**Calculated maximum zone-centre phonon frequency without LO shift, shear modulus, elastic constant C11 and lattice parameter a of crystals of space group P2_13**

For 7 crystals of space group P2_13, the maximum zone-centre phonon frequency without LO shift, shear modulus, elastic constant C11 and lattice parameter a were computed with MACE-MPA-0. The program used was MACE. The table summarises the results.

```
crystal	max. phonon at Γ, no LO shift (cm⁻¹)	shear modulus (GPa)	C11 (GPa)	a (Å)
CoSi	413.3	132	420.9	4.41
FeSi	382.1	127	360.4	4.41
NiSi	359.4	65	271.4	4.47
RuSi	418.3	116	300.4	4.72
OsSi	447.2	90	166.1	4.76
NiSnSe	219.4	38	140.7	6.10
PdSnSe	171.2	25	105.7	6.40
```

Of the crystals in the table, OsSi has the highest maximum zone-centre phonon frequency without LO shift, 447.2 cm⁻¹, and PdSnSe has the lowest, 171.2 cm⁻¹. In most cases, a crystal whose shear modulus is higher also has a maximum zone-centre phonon frequency without LO shift that is higher. The trend does not hold for CoSi and OsSi. Although the shear modulus of CoSi is higher (132 GPa compared with 90 GPa), its maximum zone-centre phonon frequency without LO shift of 413.3 cm⁻¹ is lower than the 447.2 cm⁻¹ of OsSi.